SIESTA was used with PBEsol+U to calculate the maximum atomic spin moment and gap between filled and empty levels of 9 point defects in crystals that contain titanium. The table gives the results. Before these calculations, the structures had been relaxed with r2SCAN.

\begin{tabular}{lrrrr}
\hline
crystal & crystal structure & defect & max. spin moment of an atom (μB) & gap between filled and empty levels (eV) \\
\hline
BaTiSi3O9 & P-6c2 & Li interstitial, cell of 29 atoms & 0.90 & 0.898 \\
CaTiGeO5 & C2/c & Ta-doped, cell of 32 atoms & 0.66 & 0.517 \\
Ti2N2O & Cmc2\_1 & P-doped, cell of 30 atoms & 0.65 & 0.501 \\
TiO2 & Pbcn & Ti vacancy, cell of 23 atoms & 0.73 & 0.039 \\
ZrHfTi2O8 & Cmm2 & Bi-doped, cell of 48 atoms & 0.17 & 0.020 \\
HfTi4Pb5O15 & Cm & Ti-on-Pb antisite (site 2 of 5), cell of 25 atoms & 1.31 & 0.000 \\
PbTiO3 & P4mm & Cr-doped, cell of 40 atoms & 2.36 & 0.000 \\
SrCaTi2O6 & I-42m & Ti vacancy, cell of 39 atoms & 0.41 & 0.000 \\
TiSiO4 & F-43m & Al-doped, cell of 24 atoms & 0.13 & 0.000 \\
\hline
\end{tabular}

The maximum atomic spin moment is largest for Cr-doped PbTiO3 and smallest for Al-doped TiSiO4. The values are 2.36 μB and 0.13 μB. No clear trend links the gap between filled and empty levels to the maximum atomic spin moment in these crystals.